Calculated density of states near the Fermi level and mean nearest-neighbour distance for sheets that contain tin

Below you will find density of states near the Fermi level and mean nearest-neighbour distance of 12 sheets that contain tin. The numbers come from PBEsol calculations run in VASP.

| crystal | DOS within 0.2 eV of the Fermi level (states/eV per atom) | mean nearest-neighbour distance (Å) |
|---|---|---|
| WSnSe2S2 | 0.32 | 2.468 |
| ZrSnTeSe3 | 0.18 | 2.691 |
| Nb2SnS6 | 0.22 | 2.492 |
| ZrNbSnSe6 | 0.29 | 2.621 |
| Ta3SnSe8 | 0.42 | 2.598 |
| TaSnS4 | 0.41 | 2.479 |
| V2SnS6 | 0.71 | 2.388 |
| TaSnTe4 | 0.28 | 2.805 |
| CuSn5O6 | 0.07 | 2.104 |
| Ta2SnS6 | 0.20 | 2.494 |
| Ti2SnTeSe3S2 | 0.30 | 2.506 |
| TiTaSnS6 | 0.19 | 2.408 |

V2SnS6 comes out on top for density of states near the Fermi level with 0.71 states/eV per atom, while CuSn5O6 sits at the bottom with 0.07 states/eV per atom. There is no obvious pattern connecting density of states near the Fermi level with mean nearest-neighbour distance in the table.